The values in the following table are maximum zone-centre phonon frequency without LO shift, elastic constant C12, elastic constant C11 and mean nearest-neighbour distance for 14 crystals of space group R-3, all computed with PET-MAD-S 1.6 in UPET.

```
crystal     max. phonon at Γ, no LO shift (cm⁻¹)  C12 (GPa)  C11 (GPa)  mean nearest-neighbour distance (Å)
ZnSiO3                                       791      162.6        448                                1.810
TiCu2WO6                                     786      177.5        344                                1.947
ZnSnO3                                       632      154.4        311                                2.033
Al6Ru                                        392       62.7        220                                2.654
Al6Ag                                        323       67.9        146                                2.818
CuAuSn2                                      209       77.4        107                                2.633
Li2MoGeSe6                                   314       22.7         74                                2.527
GaInF6                                       618      -11.3         69                                1.914
PdSnH6                                      1776        3.1         55                                1.717
TiZnCl6                                      338       12.6         54                                2.367
Al7CCl12                                     536       44.2         49                                2.313
TiZnBr6                                      232       13.2         44                                2.534
TiZnI6                                       196       13.0         39                                2.773
PdSnBr6                                      174       16.1         26                                2.608
```

- Of all entries, ZnSiO3 shows the highest elastic constant C11 (448 GPa) and PdSnBr6 the lowest (26 GPa).
- On the whole, the elastic constant C12 rises with the elastic constant C11: where the elastic constant C11 is higher, the elastic constant C12 is mostly higher too.
- For GaInF6 and PdSnBr6 the order is different: GaInF6 has the higher elastic constant C11 (69 GPa versus 26 GPa), while its elastic constant C12 (-11.3 GPa) is lower than that of PdSnBr6 (16.1 GPa).
- For the 3 entries that contain oxygen, the mean elastic constant C11 is 368 GPa. The remaining entries give 80 GPa.
- Down the group the elastic constant C11 decreases step by step: TiZnCl6 54 GPa, TiZnBr6 44 GPa, TiZnI6 39 GPa.